**Computed degree of spin polarisation near the Fermi level and maximum atomic spin moment for crystals of space group R-3m**

For 13 crystals of space group R-3m, the table gives the degree of spin polarisation near the Fermi level and maximum atomic spin moment as LDA calculations in FLEUR MaX-R8.1 yield them. We take the geometries from an earlier relaxation with PBEsol.

| crystal | degree of spin polarisation (%) | max. spin moment of an atom (μB) |
|---|---|---|
| HfVO4 | 100.00 | 0.96 |
| CoPd | 73.04 | 1.86 |
| Co2Ni2Pd | 71.55 | 1.73 |
| CoNi | 69.01 | 1.57 |
| TiNbO4 | 63.88 | 0.37 |
| CoPt | 61.33 | 1.82 |
| CoCu4Pt | 60.85 | 1.35 |
| CoNiCu4 | 57.64 | 1.24 |
| MnAl2CoPt4 | 55.99 | 3.54 |
| FeNi3 | 48.59 | 2.17 |
| AlCoCu2 | 47.60 | 1.48 |
| Al2Ru5 | 5.79 | 0.74 |
| NiRh | 5.44 | 0.13 |

Knowing the maximum atomic spin moment of a crystal here tells little about its degree of spin polarisation near the Fermi level. Of the crystals in the table, 3 contain platinum. Their mean maximum atomic spin moment is 2.24 μB, against 1.23 μB for the remainder.